Using the unnamed code and HSE06, I worked out the minimum direct gaps of 14 crystals of space group P-6m2. The results are gathered in the table. Before these calculations, I had relaxed the crystal structures with PBE+D3(BJ). The mean atomic mass is not a result of the calculations. I read it off the formula.

| crystal | mean atomic mass (u) | minimum direct gap (eV) |
|---|---|---|
| Al2TeSe | 65.13 | 2.0 |
| WMoO4 | 57.30 | 2.0 |
| WMoS4 | 68.01 | 2.0 |
| GaInS2 | 62.17 | 1.9 |
| WMoSe4 | 99.28 | 1.8 |
| WMoTe4 | 131.70 | 1.4 |
| WSeS | 98.29 | 1.4 |
| GaInSe2 | 85.62 | 1.3 |
| MoSeS | 68.99 | 1.3 |
| Al4PN3 | 22.62 | 1.2 |
| AlB3P4 | 22.91 | 1.1 |
| GaTlS2 | 84.56 | 1.0 |
| GaTlSeS | 96.28 | 0.9 |
| B4PN3 | 14.53 | 0.4 |

Nearly equal mean atomic masses need not mean similar minimum direct gaps. WMoS4 has 68.01 u and 2.0 eV, MoSeS has 68.99 u and 1.3 eV. In this table I find no clear connection between the mean atomic mass and the minimum direct gap. If I separate the 3 crystals that contain phosphorus from the others, their mean minimum direct gap comes to 0.9 eV, compared with 1.5 eV.